For 7 crystals of space group Fd-3m, the mean nearest-neighbour distance, density and formation energy were calculated with PBEsol using VASP, and the results are collected below. Mean atomic masses follow directly from the formulas and are not calculation results.

```
crystal   mean nearest-neighbour distance (Å)  density (g/cm³)  mean atomic mass (u)  formation energy (eV/atom)
InCd                                   3.1408              7.9                113.61                       0.073
TiTe2                                  2.7488              6.4                101.02                      −0.663
ZnAl                                   2.7448              4.8                 46.18                       0.145
CsW2S6                                 2.5179              4.7                 76.99                      −0.455
Lu2Sn2O7                               2.0958              8.6                 63.58                      −2.718
Ti2Bi2O7                               2.0429              7.6                 56.88                      −2.307
HfO2                                   1.9344              3.9                 70.16                      −3.300
```

Values of mean nearest-neighbour distance range from 1.9344 Å for HfO2 to 3.1408 Å for InCd. In most cases, the larger the mean nearest-neighbour distance, the higher the formation energy. InCd runs against this trend: its mean nearest-neighbour distance is larger than that of ZnAl (3.1408 Å against 2.7448 Å), yet its formation energy is lower (0.073 eV/atom against 0.145 eV/atom).